Table of elastic constant C12, elastic constant C44 and Young's modulus for crystals of four elements

The table lists elastic constant C12, elastic constant C44 and Young's modulus for 11 crystals of four elements. All values are calculated with MACE-MPA-0 in MACE.

| crystal | structure | C12 (GPa) | C44 (GPa) | Young's modulus (GPa) |
|---|---|---|---|---|
| Hg4TeSe2S | P3m1 | 34 | 11.79 | 35.8 |
| CuRu2P2I2 | F-43m | 55 | 16.23 | 20.8 |
| Sr3Fe2CuO6 | P4/mmm | 103 | 33.65 | 135.0 |
| LaAlGa2O6 | R3 | 141 | 50.49 | 170.6 |
| Mg3AlGaO6 | R3m | 153 | 52.37 | 115.7 |
| Co2PtRuSi8 | P4/mmm | 120 | 59.66 | 97.2 |
| Zn2Co6BN | P4/mmm | 121 | 69.10 | 223.1 |
| Ba3Hf2SnO9 | P-3m1 | 88 | 92.31 | 227.5 |
| YGa2InO6 | P-3m1 | 120 | 98.14 | 181.7 |
| Fe3CoNiPt | P4mm | 74 | 109.90 | 193.8 |
| ZrTaNb2N4 | R-3m | 238 | 137.87 | 202.3 |

Ba3Hf2SnO9 tops the table in Young's modulus with 227.5 GPa, and CuRu2P2I2 comes last with 20.8 GPa. Where Young's modulus is higher, elastic constant C44 is mostly higher as well. For Sr3Fe2CuO6 the Young's modulus is higher than for Co2PtRuSi8 (135.0 GPa, 97.2 GPa), but the elastic constant C44 is lower (33.65 GPa, 59.66 GPa). The same holds for Zn2Co6BN against YGa2InO6, where the Young's modulus is higher for Zn2Co6BN (223.1 GPa against 181.7 GPa) while the elastic constant C44 is lower (69.10 GPa against 98.14 GPa).